In the table I have put together the formation energy and lattice parameter a of 12 crystals of space group P4/mmm that contain selenium. I calculated every value myself in SevenNet at the SevenNet-l3i5 level.

| crystal | formation energy (eV/atom) | a (Å) |
|---|---|---|
| Ba2ZrSnSe6 | -1.22 | 5.305 |
| KLaNb2Se6 | -0.97 | 5.094 |
| KLaRu2Se6 | -0.66 | 4.846 |
| NaAgSe | -0.56 | 4.720 |
| Hg4Te2SeS | 0.01 | 4.227 |
| Cd4Te2SeS | -0.35 | 4.179 |
| HgCdSe2 | -0.26 | 4.089 |
| Zn4Te2SeS | -0.27 | 3.919 |
| CaRuSeO2 | -1.14 | 3.897 |
| Mg2SeS | -1.29 | 3.800 |
| Zn6TeSe2S3 | -0.37 | 3.795 |
| LiInSe | -0.51 | 3.722 |

As far as this table shows, the lattice parameter a does not follow the formation energy in any obvious way. The crystals Zn4Te2SeS 3.919 Å, Cd4Te2SeS 4.179 Å, Hg4Te2SeS 4.227 Å differ only in one element, which moves down a group. Along this series the lattice parameter a increases every time.